I ran r2SCAN calculations in GPAW 26.7.0 for 16 crystals of four elements, and the table gives their minimum direct gap, density and volume per atom. The mean atomic mass in the table is not a result of the calculations. It follows from the formula of each crystal.

```
crystal      structure  minimum direct gap (eV)  density (g/cm³)  volume per atom (Å³)  mean atomic mass (u)
ScTaSn2O6        Fm-3m                    2.215             6.99                13.294                    56
Ba2NbAlO6       P4/mmm                    1.169             6.29                12.940                    49
BaTiAl2O6       P4/mmm                    1.026             5.36                10.375                    34
AlGa3In2As6       P3m1                    0.455             5.13                24.666                    76
AlGaCu2Se4       P-3m1                    0.882             5.02                22.326                    67
GaInAsP           Pmm2                    0.733             4.98                24.225                    73
SrMgTeSe           R3m                    2.502             4.63                28.566                    80
ZnBeTeS            R3m                    1.468             4.56                21.290                    59
Li2GaRhO4        P-3m1                    1.152             4.55                11.425                    31
ScCuNF            P3m1                    1.677             4.04                14.541                    35
Ca6Bi3Br2Cl       P31m                    1.498             4.00                36.770                    89
CsKMgTe2         P-4m2                    2.012             3.58                41.880                    90
AlB2AsP2          P3m1                    1.760             3.37                15.222                    31
Al3BAs2P2         Pmm2                    0.980             3.25                19.364                    38
Cs2AlGaS4           C2                    3.764             3.24                31.404                    61
K2AgSbCl6        Fm-3m                    2.660             2.92                29.560                    52
```

The largest volume per atom in the table belongs to CsKMgTe2 (41.880 Å³), the smallest to BaTiAl2O6 (10.375 Å³). Where the volume per atom is larger, the mean atomic mass is mostly higher too. Against this trend, K2AgSbCl6 has a mean atomic mass of 52 u, which is lower than the 67 u of AlGaCu2Se4, although its volume per atom of 29.560 Å³ is larger than the 22.326 Å³ of AlGaCu2Se4. The 4 crystals that contain oxygen have a mean volume per atom of 12.008 Å³, the others a mean of 25.818 Å³.